# Results for sheets that contain molybdenum, layer spacing, density of states near the Fermi level, work function and mean nearest-neighbour distance

Below are the layer spacing, density of states near the Fermi level, work function and mean nearest-neighbour distance for 11 sheets that contain molybdenum, calculated with r2SCAN+D3(BJ) as implemented in VASP.

| crystal | layer spacing (Å) | DOS within 0.2 eV of the Fermi level (states/eV per atom) | work function (eV) | mean nearest-neighbour distance (Å) |
|---|---|---|---|---|
| VWMoS6 | 6.01 | 0.372 | 5.931 | 2.37 |
| NbMoS4 | 6.02 | 0.458 | 6.205 | 2.42 |
| VMoS4 | 6.02 | 0.470 | 6.130 | 2.35 |
| TaWMo2S8 | 6.07 | 0.257 | 5.910 | 2.41 |
| TaMoS4 | 6.10 | 0.400 | 6.120 | 2.42 |
| ReWMo2S8 | 6.13 | 0.360 | 4.196 | 2.39 |
| ReWMoS6 | 6.14 | 0.423 | 4.328 | 2.38 |
| NbMoSe4 | 6.36 | 0.550 | 5.702 | 2.55 |
| TaMoSe4 | 6.40 | 0.520 | 5.631 | 2.55 |
| MoTe2 | 7.09 | 0.197 | 4.678 | 2.73 |
| WMoTe4 | 7.11 | 0.157 | 4.656 | 2.72 |

On the whole, a larger mean nearest-neighbour distance goes along with a larger layer spacing in this set. This does not hold for NbMoS4 and ReWMoS6: the mean nearest-neighbour distance of NbMoS4 is larger (2.42 Å compared with 2.38 Å), but its layer spacing is smaller, 6.02 Å against 6.14 Å.

The layer spacing spans from 6.01 Å for VWMoS6 up to 7.11 Å for WMoTe4. Splitting the table, the 7 crystals that contain sulfur come to a mean layer spacing of 6.07 Å, and the others to 6.74 Å.